What follows are the calculated shear modulus, mean nearest-neighbour distance and elastic constant C12 of 9 crystals of four elements. The method was MACE-MPA-0, and the program was MACE.

```
crystal,structure,shear modulus (GPa),mean nearest-neighbour distance (Å),C12 (GPa)
AlCdNi6C2,P4/mmm,62.7,2.0539,117.57
Mg2SiSnN4,I-4,73.7,1.9016,101.82
ZrZn4Sb2As2,P4/mmm,17.9,2.6932,36.03
Sr2VBiO6,P4/mmm,61.8,2.1503,54.75
CaMgSi2O6,R-3,73.4,1.8693,93.39
MnGaFePt,F-43m,54.8,2.6157,152.43
Mg4SiSnO8,P3m1,23.1,1.8808,81.14
Si3Ge2Sn2C3,P3m1,36.3,2.0855,81.19
Ta4CoRuMo2,R-3m,114.5,2.7371,195.73
```

Ta4CoRuMo2 has the highest shear modulus in the table. The lowest belongs to ZrZn4Sb2As2. Look down the table, and a pattern appears. A higher elastic constant C12 generally goes with a higher shear modulus. MnGaFePt and CaMgSi2O6 break the pattern. The elastic constant C12 of MnGaFePt, 152.43 GPa, is higher than the 93.39 GPa of CaMgSi2O6. Even so, its shear modulus is lower: 54.8 GPa against 73.4 GPa.

Whether all of these crystals can be made is a question these calculations leave open. Some exist only on paper.